### Crystals of 5 elements: volume per atom and maximum zone-centre phonon frequency without LO shift

Here 19 crystals of 5 elements are compared by their volume per atom and maximum zone-centre phonon frequency without LO shift, each value calculated with SevenNet-0 as implemented in SevenNet 0.13.0. Keep in mind that some of these crystals exist only on paper, and calculations like these do not tell us whether all of them can be made.

```
crystal        structure  volume per atom (Å³)  max. phonon at Γ, no LO shift (cm⁻¹)
ScAlGaInS6            R3                  20.0                                 339.9
BaSrZrNbO6          P4mm                  14.6                                 640.7
Li2TaNbP2I2        P-6m2                  19.8                                 427.7
BaSrZrPbO6          Pmmm                  15.6                                 715.4
K2In2TeSO2          Pmm2                  27.5                                 365.5
SrLiLaNb3O9         P3m1                  13.5                                 693.0
CsKGeH6O6             R3                  11.5                                3555.9
ZrHfGeSnO8           I-4                  11.3                                 702.5
YSc3In2B3N9         P31m                  11.3                                1372.5
BaZrNbPbO6          P4mm                  14.7                                 625.5
NaLaHfPbO6         F-43m                  14.5                                 837.8
HfRuSnPbO6         F-43m                  13.3                                 779.9
SrZrHfPbO6         F-43m                  14.6                                 819.8
MgZnIn4N4F4        F-43m                  14.6                                 555.4
LiLaTiNbO6         F-43m                  12.5                                 764.9
Li2TaNbP2F2        P-6m2                  13.6                                 500.7
Ba3VGa3Si2O14       P321                  14.3                                 947.8
K4AgAuBiSb            Cm                  35.5                                 169.6
SrLi2MgP2O8          P-3                  11.1                                1051.6
```

Reading down the column, CsKGeH6O6 has the highest maximum zone-centre phonon frequency without LO shift, 3555.9 cm⁻¹, and K4AgAuBiSb the lowest, 169.6 cm⁻¹. Next, set maximum zone-centre phonon frequency without LO shift against volume per atom. On the whole, the crystals with a higher maximum zone-centre phonon frequency without LO shift are those with a smaller volume per atom. Compare BaSrZrPbO6 with Li2TaNbP2F2. With 715.4 cm⁻¹ against 500.7 cm⁻¹, BaSrZrPbO6 has the higher maximum zone-centre phonon frequency without LO shift, and still its volume per atom is larger: 15.6 Å³ against 13.6 Å³. We find a further exception in Ba3VGa3Si2O14 and ZrHfGeSnO8. Although Ba3VGa3Si2O14 has the higher maximum zone-centre phonon frequency without LO shift of the two, 947.8 cm⁻¹ compared with 702.5 cm⁻¹, its volume per atom (14.3 Å³) is larger than that of ZrHfGeSnO8 (11.3 Å³). Averaged over the 3 crystals that contain potassium, the maximum zone-centre phonon frequency without LO shift comes to 1363.7 cm⁻¹, compared with 735.9 cm⁻¹ for the rest.